Crystals that contain titanium compared by mean nearest-neighbour distance, maximum atomic spin moment and density

Here are 9 crystals that contain titanium, each with its mean nearest-neighbour distance, maximum atomic spin moment and density. None of these numbers is measured. They come from PBE calculations that I ran in GPAW.

```
crystal       structure  mean nearest-neighbour distance (Å)  max. spin moment of an atom (μB)  density (g/cm³)
TiRuO4             Cmmm                                 1.97                               1.0            5.461
YTiO3               R3c                                 2.06                               0.7            5.034
Ti5TaC4            P3m1                                 2.11                               0.2            6.202
TiHI           P6_3/mmc                                 2.15                               1.3            3.916
Cs2TiAgF6         Fm-3m                                 2.30                               0.8            4.782
TiCo6Ge6         P6/mmm                                 2.45                               0.1            8.214
TiInAs2            P3m1                                 2.55                               0.6            4.797
Ti2Al2Cu3Ag          Pm                                 2.56                               0.1            6.258
Ti3Ag        Cu3Au type                                 2.89                               0.1            6.087
```

The maximum atomic spin moment and the density largely move against each other: the larger the one, the lower the other, as a rule. TiRuO4 and TiInAs2 break the pattern. With 1.0 μB, TiRuO4 has the larger maximum atomic spin moment (against 0.6 μB for TiInAs2), while its density of 5.461 g/cm³ is higher than the 4.797 g/cm³ of TiInAs2.